In a series of unnamed-code calculations with PBEsol, the substitution energy, distance to the site's neighbours, change in volume per atom and maximum gap near the Fermi level were determined for 8 point defects in crystals that contain mercury, and the table summarizes the outcome.

```
crystal       crystal structure                                                                 defect  substitution energy (eV)  mean distance to neighbours (Å)  change in volume (%)  max. gap near the Fermi level (eV)
ZnHgS2                   P6_3mc                                             Br-doped, cell of 32 atoms                       0.7                           2.7921                   3.2                                0.30
Ga2HgSe4                    I-4                                             Br-doped, cell of 35 atoms                       0.6                           2.7319                   2.4                                0.92
HgTe                     P3_221  Sb-doped, +2.25% biaxial strain in the (0001) plane, cell of 24 atoms                       0.6                           2.7107                  -0.9                                0.27
Cd5HgS6                    P3m1                                             As-doped, cell of 36 atoms                       2.4                           2.5729                   0.6                                0.45
MgHgTe2                   I-42d                                             As-doped, cell of 40 atoms                       1.4                           2.5622                  -1.2                                0.76
Zn3HgS4                      Pm      As-doped, +2% biaxial strain in the (010) plane, cell of 32 atoms                       2.4                           2.4019                   0.0                                0.87
Cu6Hg3As4S12                 R3                                              O-doped, cell of 25 atoms                      -0.6                           2.3485                  -0.7                                0.28
Na4HgP2                    R-3m                                              C-doped, cell of 28 atoms                       4.5                           2.0558                  -3.2                                0.57
```

As a rule, though not without exceptions, the crystals with a larger change in volume per atom are also those with a larger distance to the site's neighbours. An exception to the trend appears when As-doped Zn3HgS4 is compared with Sb-doped HgTe. The change in volume per atom of As-doped Zn3HgS4, 0.0 %, is larger than that of Sb-doped HgTe, -0.9 %, and still its distance to the site's neighbours is smaller, 2.4019 Å against 2.7107 Å.

Another exception is found when O-doped Cu6Hg3As4S12 is compared with As-doped MgHgTe2. With -0.7 % against -1.2 %, O-doped Cu6Hg3As4S12 has the larger change in volume per atom of the two, yet its distance to the site's neighbours is smaller, namely 2.3485 Å as opposed to 2.5622 Å for As-doped MgHgTe2. Within the table, Br-doped ZnHgS2 has the largest change in volume per atom, at 3.2 %, while C-doped Na4HgP2 has the smallest, at -3.2 %. Energies of the defects are given for neutral defects and for exchange of atoms with the pure elements.